We used the unnamed code with PBE to calculate the bulk modulus and shear modulus of 9 crystals that contain bromine. The table shows the values.

```
crystal       structure  bulk modulus (GPa)  shear modulus (GPa)
Cs4PBr             R-3m                7.50                    4
Cs2RbBr3         I4/mmm               10.69                    5
Rb4BrClF2          P4/m               13.62                    6
RbKBr2           P4/mmm               14.73                    7
Cs3La3Si2Br4         Cc               17.24                    7
Ca2BrCl3          P-6m2               24.25                    7
Ag3Br2F           P-3m1               44.72                    7
Li3AgBrCl3         I4mm               26.25                   10
La4Sb2BrClF4       Pmm2               56.53                   12
```

In general, a higher bulk modulus goes with a higher shear modulus, with some exceptions. For Ag3Br2F and Li3AgBrCl3 the order is not as expected. Ag3Br2F has a higher bulk modulus (44.72 GPa against 26.25 GPa) and a lower shear modulus (7 GPa against 10 GPa). For the 3 crystals that contain caesium, the mean shear modulus is 5 GPa, against 8 GPa for the rest.